Tabulated are calculated formation energy and maximum zone-centre phonon frequency without LO shift (PBEsol, VASP 6.6.1) for 12 crystals of space group P2/m.

| crystal | formation energy (eV/atom) | max. phonon at Γ, no LO shift (cm⁻¹) |
|---|---|---|
| FeNiPd2 | 0.02 | 272 |
| HfTiMo2 | 0.00 | 267 |
| PtSnS4 | -0.23 | 372 |
| AlNiCu2 | -0.25 | 334 |
| CoNiSe4 | -0.34 | 245 |
| Sn4Pb2Te3Se3 | -0.39 | 144 |
| Al2CuPt | -0.49 | 365 |
| ScAg2AsS4 | -0.65 | 296 |
| Y2AlGaN4 | -1.17 | 609 |
| MgZn4CdO6 | -1.53 | 534 |
| Y5InN6 | -1.54 | 565 |
| YScN2 | -1.93 | 619 |

The formation energy ranges from -1.93 eV/atom for YScN2 to 0.02 eV/atom for FeNiPd2. Where the formation energy is higher, the maximum zone-centre phonon frequency without LO shift is usually lower. One departure: FeNiPd2 exceeds Sn4Pb2Te3Se3 in formation energy (0.02 eV/atom against -0.39 eV/atom), while its maximum zone-centre phonon frequency without LO shift of 272 cm⁻¹ is higher than the 144 cm⁻¹ of Sn4Pb2Te3Se3. The 3 crystals that contain yttrium have a mean formation energy of -1.55 eV/atom, against -0.43 eV/atom for the rest.